Listed here are the maximum gap near the Fermi level and defect formation energy of 9 oxygen vacancies in crystals that contain oxygen. Each value was computed with PBEsol in VASP.

| crystal | crystal structure | defect | max. gap near the Fermi level (eV) | defect formation energy (eV) |
|---|---|---|---|---|
| Sc2O3 | R-3c | O vacancy, cell of 39 atoms | 3.1 | 6.73 |
| Li2TaNbO6 | R3 | O vacancy (site 2 of 2), cell of 39 atoms | 3.0 | 6.35 |
| ScInSi2O7 | C2 | O vacancy (site 1 of 4), cell of 32 atoms | 3.0 | 5.77 |
| LaYH2O4 | Pm | O vacancy (site 1 of 4), cell of 31 atoms | 2.9 | 6.73 |
| Ba2CaWO6 | I4/m | O vacancy (6-fold site), cell of 29 atoms | 2.3 | 6.10 |
| Ba2SiO4 | Pnma | O vacancy (site 1 of 3), cell of 27 atoms | 2.2 | 5.79 |
| Mg2ZnO3 | P2_1/m | O vacancy (next to 3 Mg and 3 Zn), cell of 23 atoms | 2.2 | 5.11 |
| Mg5Cd2O7 | C2/m | O vacancy (site 4 of 4), cell of 41 atoms | 2.0 | 4.17 |
| AlInCu2O4 | P-3m1 | O vacancy (next to 1 Cu), cell of 31 atoms | 1.4 | 3.72 |

At 3.1 eV, the maximum gap near the Fermi level of the O vacancy in Sc2O3 is the largest here. The maximum gap near the Fermi level of the O vacancy in AlInCu2O4, 1.4 eV, is the smallest. Most pairs of crystals follow one pattern. The one with the higher defect formation energy also has the larger maximum gap near the Fermi level. One exception is the O vacancy in Ba2CaWO6 against the O vacancy in ScInSi2O7. The O vacancy in Ba2CaWO6 has the higher defect formation energy (6.10 eV against 5.77 eV), but its maximum gap near the Fermi level is smaller: 2.3 eV against 3.0 eV. The defect formation energy of the O vacancy in ScInSi2O7 (5.77 eV) is close to that of the O vacancy in Ba2SiO4 (5.79 eV). The maximum gap near the Fermi level, though, is 3.0 eV for the O vacancy in ScInSi2O7 and 2.2 eV for the O vacancy in Ba2SiO4.